**Computed entropy at 298 K and minimum direct gap for crystals of space group P4/nmm**

All entropy at 298 K and minimum direct gap values for the 9 crystals of space group P4/nmm below were calculated in VASP at the PBEsol level.

```
crystal	entropy at 298 K (J/(K·mol of atoms))	minimum direct gap (eV)
LiBeP	18	1.523
NaLiS	26	3.099
LiBeSb	28	0.796
KLiS	29	3.177
RbLiS	33	2.934
SrZnAsF	34	0.675
CaZnSbF	36	0.270
BaAgSF	38	1.474
KCdAs	43	0.187
```

The entropy at 298 K and the minimum direct gap tend to move in opposite directions: where the entropy at 298 K is higher, the minimum direct gap is mostly smaller. The tendency does not hold for every pair. KLiS has the higher entropy at 298 K (29 J/(K·mol of atoms) against 18 J/(K·mol of atoms) for LiBeP), yet its minimum direct gap of 3.177 eV is larger than that of LiBeP, at 1.523 eV. The series NaLiS 3.099 eV, KLiS 3.177 eV, RbLiS 2.934 eV shows no steady trend in the minimum direct gap down the group.